Crystals that contain vanadium: formation energy and mean nearest-neighbour distance

The table below lists the formation energy and mean nearest-neighbour distance of 11 crystals that contain vanadium, calculated with SevenNet-0 in SevenNet 0.13.0.

```
crystal	structure	formation energy (eV/atom)	mean nearest-neighbour distance (Å)
TiVCN	R3m	-1.06	2.0821
V5CrSi2	P-4m2	-0.48	2.3793
Ti3VSi8	Amm2	-0.53	2.4973
ZrV2N3	I4/mmm	-1.16	2.0112
VCo2Sn	Heusler	-0.11	2.6087
YVCoAg	Amm2	0.22	2.5103
V2CrFe	P4/mmm	-0.21	2.4777
VMo7	P4/mmm	-0.03	2.7197
Li2VNiS4	C2/m	-0.85	2.4148
TaVCN	R3m	-0.80	2.1176
VNiSi2Ge2	F222	-0.07	2.5875
```

Crystals with a higher formation energy tend to have a larger mean nearest-neighbour distance as well, although the trend is not strict. This does not hold for YVCoAg and VCo2Sn. Although the formation energy of YVCoAg is higher (0.22 eV/atom compared with -0.11 eV/atom), its mean nearest-neighbour distance is smaller (2.5103 Å compared with 2.6087 Å). Averaged over the 3 crystals that contain nitrogen, the formation energy is -1.01 eV/atom. For the rest of the table the mean is -0.26 eV/atom.